Results for crystals that contain phosphorus: Debye temperature and Young's modulus

The table below holds the Debye temperature and Young's modulus of 9 crystals that contain phosphorus. All values were calculated with PET-MAD-S 1.6+D3(BJ) in UPET 0.3.1.

| crystal | structure | elastic Debye temperature (K) | Young's modulus (GPa) |
|---|---|---|---|
| GaBPN | P3m1 | 730.81 | 276 |
| TaNbP2 | C2 | 448.08 | 257 |
| B7Sb4P3 | R3m | 598.55 | 249 |
| Ga8P5N3 | I-4m2 | 471.95 | 158 |
| AlGa4Sb3AsP | Cm | 298.47 | 90 |
| GaIn5P6 | P-4m2 | 304.23 | 86 |
| Al2In2SbAs2P | Pm | 285.94 | 78 |
| Ga2In2Sb3P | C2 | 243.49 | 71 |
| In4SbAsP2 | P-4m2 | 240.10 | 67 |

The Young's modulus ranges from 67 GPa for In4SbAsP2 to 276 GPa for GaBPN. Crystals with a higher Young's modulus tend to have a higher Debye temperature as well. The tendency does not hold for TaNbP2 and B7Sb4P3: the Young's modulus of TaNbP2 is higher (257 GPa against 249 GPa), but its Debye temperature, 448.08 K, is lower than that of B7Sb4P3, 598.55 K. The mean Young's modulus is 76 GPa for the 4 crystals that contain indium and 206 GPa for all others.